## Point defects in crystals that contain gallium: maximum gap near the Fermi level, change in volume per atom and distance to the site's neighbours

Here are maximum gap near the Fermi level, change in volume per atom and distance to the site's neighbours for 11 point defects in crystals that contain gallium. The calculations used r2SCAN and were carried out in the unnamed code.

| crystal | crystal structure | defect | max. gap near the Fermi level (eV) | change in volume (%) | mean distance to neighbours (Å) |
|---|---|---|---|---|---|
| Al2GaInP4 | R3m | Pb-doped, cell of 32 atoms | 0.5 | 2.67 | 2.65 |
| GaP | zinc blende | Sc-doped, cell of 32 atoms | 1.7 | 1.84 | 2.52 |
| SrGa2Te4 | Cccm | Ba-doped, cell of 28 atoms | 0.8 | 1.67 | 3.59 |
| GaN | wurtzite | 6.25% Re | 2.5 | 1.32 | 2.03 |
| Ga2S3 | Cc | Hg-doped, cell of 40 atoms | 2.1 | 0.96 | 2.53 |
| Ga3InP4 | Amm2 | Ge-doped, cell of 32 atoms | 1.4 | 0.74 | 2.46 |
| Al3GaO6 | Cm | N-doped, cell of 40 atoms | 3.1 | 0.71 | 2.00 |
| GaSb | zinc blende | W-doped, cell of 32 atoms | 0.3 | 0.32 | 2.63 |
| GaInAsP | I2_12_12_1 | Si-doped, cell of 32 atoms | 0.9 | -0.17 | 2.49 |
| Zn3Ga2Se6 | R3 | S-doped, cell of 33 atoms | 1.8 | -1.00 | 2.37 |
| AlGa2InSb4 | Pmm2 | 25% Ge | 0.4 | -5.22 | 2.58 |

The maximum gap near the Fermi level ranges from 0.3 eV for W-doped GaSb to 3.1 eV for N-doped Al3GaO6. The maximum gaps near the Fermi level mostly run against the distances to the site's neighbours. A crystal with a larger distance to the site's neighbours usually has a smaller maximum gap near the Fermi level. Compare Hg-doped Ga2S3 with Ge-doped Ga3InP4. The distance to the site's neighbours of Hg-doped Ga2S3, 2.53 Å, is larger than the 2.46 Å of Ge-doped Ga3InP4. The maximum gap near the Fermi level of Hg-doped Ga2S3, 2.1 eV, is larger than the 1.4 eV of Ge-doped Ga3InP4. This goes against the tendency. Hg-doped Ga2S3 and AlGa2InSb4 with 25% Ge have nearly the same distance to the site's neighbours, 2.53 Å and 2.58 Å. Their maximum gaps near the Fermi level differ clearly, at 2.1 eV and 0.4 eV. For the 4 crystals that contain indium, the maximum gap near the Fermi level averages 0.8 eV. For all others it averages 1.8 eV.